## Calculated volume per atom and elastic constant C13 of crystals that contain silver

Below are 10 crystals that contain silver with their volume per atom and elastic constant C13. The values come from calculations with PET-OMat-S, run in UPET. The column for mean atomic mass follows directly from each formula.

| crystal | mean atomic mass (u) | volume per atom (Å³) | C13 (GPa) |
|---|---|---|---|
| GaAgHg2Se4 (I-42m) | 112 | 28.247 | 38.7 |
| Ag2AuSn (P3m1) | 133 | 20.052 | 61.7 |
| YAl3Ag2 (P6/mmm) | 64 | 19.284 | 59.7 |
| EuCo3Ag2 (P6/mmm) | 91 | 17.017 | 50.6 |
| TiAl2Ag (R3m) | 52 | 16.831 | 40.4 |
| Ti2Cu2Ag (R3m) | 66 | 15.229 | 84.9 |
| FeAgP (P-62m) | 65 | 14.960 | 84.2 |
| NiAgRu2 (R-3m) | 92 | 14.014 | 106.7 |
| Al4Ni2AgRh (P4/mmm) | 55 | 13.525 | 133.6 |
| Ni3Cu7Ag2 (P-4m2) | 70 | 12.477 | 129.1 |

The elastic constant C13 is highest for Al4Ni2AgRh (133.6 GPa) and lowest for GaAgHg2Se4 (38.7 GPa). The elastic constant C13 and the volume per atom tend to move in opposite directions. A higher elastic constant C13 mostly goes with a smaller volume per atom. The tendency does not hold for Ag2AuSn and TiAl2Ag. The elastic constant C13 of Ag2AuSn is higher (61.7 GPa, against 40.4 GPa for TiAl2Ag). Its volume per atom is larger (20.052 Å³, against 16.831 Å³). Mean elastic constant C13 of the 3 crystals that contain nickel: 123.1 GPa. Mean elastic constant C13 of the others: 60.0 GPa.